### Computed band gaps: crystals that contain lithium

This table holds calculated band gaps of 11 crystals that contain lithium. Method: HSE06, program: PySCF 2.15.1. Atomic positions and cells were first relaxed with r2SCAN. The atomic mass column is taken from the chemical formula alone.

| crystal | structure | band gap (eV) | mean atomic mass (u) |
|---|---|---|---|
| Li3Sb | P6_3/mmc | 1.072 | 35.6 |
| Li3N | P6_3/mmc | 2.333 | 8.7 |
| LiGaSi | half-Heusler | 0.711 | 34.9 |
| Li3P | P6_3/mmc | 1.439 | 12.9 |
| LiAlSi | half-Heusler | 0.713 | 20.7 |
| LiInSi | half-Heusler | 0.660 | 49.9 |
| LiCl | rock salt | 7.735 | 21.2 |
| LiI | rock salt | 5.179 | 66.9 |
| CsLi3S2 | P-3m1 | 3.556 | 36.3 |
| Li3Sb | Fm-3m | 1.173 | 35.6 |
| LiBrO3 | R3m | 5.343 | 27.0 |

Band gap ranges from 0.660 eV for LiInSi to 7.735 eV for LiCl. Between the mean atomic mass and the band gap of these crystals no clear connection appears. Down one group the band gap falls steadily, as the series LiAlSi 0.713 eV, LiGaSi 0.711 eV, LiInSi 0.660 eV shows. 3 crystals here contain silicon. Their band gap averages 0.695 eV, against 3.479 eV for the others.